Crystals that contain oxygen: volume per atom and density

Calculations with MACE-MPA-0 in MACE supply the volume per atom and density of 15 crystals that contain oxygen, and these values make up the table below. Unlike the other columns, the mean atomic mass is not calculated but obtained from the formula of each crystal. Whether each of these crystals can be made is not settled by calculations of this kind. Some of them exist only on paper.

| crystal | volume per atom (Å³) | density (g/cm³) | mean atomic mass (u) |
|---|---|---|---|
| KIr4O8 (I4/m) | 12.642 | 9.457 | 72.00 |
| ScBiSO2 (Cmcm) | 16.208 | 6.516 | 63.60 |
| IrRuO4 (I4_1md) | 11.018 | 8.974 | 59.55 |
| Ga2PbO4 (Cc) | 15.895 | 6.128 | 58.66 |
| GaCd2AgO4 (P2/m) | 13.023 | 7.434 | 58.30 |
| ZrHfO4 (I4_1/a) | 11.540 | 8.003 | 55.62 |
| CsNbO3 (Amm2) | 20.185 | 4.505 | 54.76 |
| Ca2SnPbO6 (P4/mmm) | 14.390 | 5.793 | 50.21 |
| SrMgTaAlO6 (F-43m) | 11.664 | 5.920 | 41.59 |
| SrGa2O4 (Cc) | 15.138 | 4.561 | 41.58 |
| Mg3GaInO6 (R3m) | 12.202 | 4.373 | 32.13 |
| KLaC2O6 (C2/m) | 14.813 | 3.341 | 29.80 |
| Ti2AlCuO6 (R3) | 10.120 | 4.631 | 28.23 |
| Si2CSO (Cc) | 15.945 | 2.421 | 23.25 |
| NaLiSO4 (P6_3) | 13.499 | 2.214 | 18.00 |

The density ranges from 2.214 g/cm³ for NaLiSO4 to 9.457 g/cm³ for KIr4O8. In most cases, the crystals whose mean atomic mass is higher are also those whose density is higher. One exception is ScBiSO2. Its mean atomic mass of 63.60 u exceeds the 55.62 u of ZrHfO4, while its density, at 6.516 g/cm³, is lower than that of ZrHfO4, at 8.003 g/cm³. The lower density of ScBiSO2 compared with ZrHfO4, despite its heavier atoms, is explained entirely by the space the atoms occupy. For ScBiSO2 the volume per atom is 16.208 Å³, and for ZrHfO4 it is 11.540 Å³. The mean atomic mass hardly distinguishes ZrHfO4 (55.62 u) from CsNbO3 (54.76 u). The density, however, does: 8.003 g/cm³ for ZrHfO4, 4.505 g/cm³ for CsNbO3.